## Calculated volume per atom, shear modulus and Poisson's ratio for crystals that contain caesium

The table lists volume per atom, shear modulus and Poisson's ratio for 14 crystals that contain caesium, calculated with PET-MAD-S 1.6 in UPET.

| crystal | structure | volume per atom (Å³) | shear modulus (GPa) | Poisson's ratio |
|---|---|---|---|---|
| Cs3IBr2 | P-6m2 | 51.5 | 4 | 0.3163 |
| CsBr | rock salt | 48.9 | 5 | 0.2786 |
| Cs4LiAgBi2 | C2/m | 44.4 | 6 | 0.2953 |
| Cs4Pb4I9Br3 | Pm | 44.3 | 6 | 0.3015 |
| CsTiTlCl6 | P3m1 | 28.8 | 6 | 0.2677 |
| CsSrBrCl2 | P4mm | 38.9 | 8 | 0.2946 |
| Cs2GePbI6 | P4/m | 45.8 | 8 | 0.2879 |
| Cs2NaLaCl6 | Fm-3m | 33.1 | 10 | 0.2758 |
| Cs2LaYZn2Te6 | C2/m | 38.0 | 11 | 0.2500 |
| Cs2Pd3S4 | Fmmm | 26.8 | 11 | 0.3090 |
| Cs2LiGaH6 | P-3m1 | 16.3 | 12 | 0.2306 |
| Cs2LiGaHF5 | Cm | 16.9 | 12 | 0.3008 |
| CsRbHfF6 | P3m1 | 18.3 | 13 | 0.2917 |
| CsGeI2F | P4/mmm | 33.2 | 15 | 0.2693 |

The volume per atom and the shear modulus tend to move in opposite directions: a larger volume per atom usually comes with a lower shear modulus. The tendency does not hold for Cs2LaYZn2Te6 and CsTiTlCl6. The volume per atom of Cs2LaYZn2Te6 is larger, at 38.0 Å³ against 28.8 Å³, but its shear modulus is higher: 11 GPa against 6 GPa. A close match in volume per atom does not mean a close shear modulus: Cs2NaLaCl6 (33.1 Å³, 10 GPa) and CsGeI2F (33.2 Å³, 15 GPa) show this.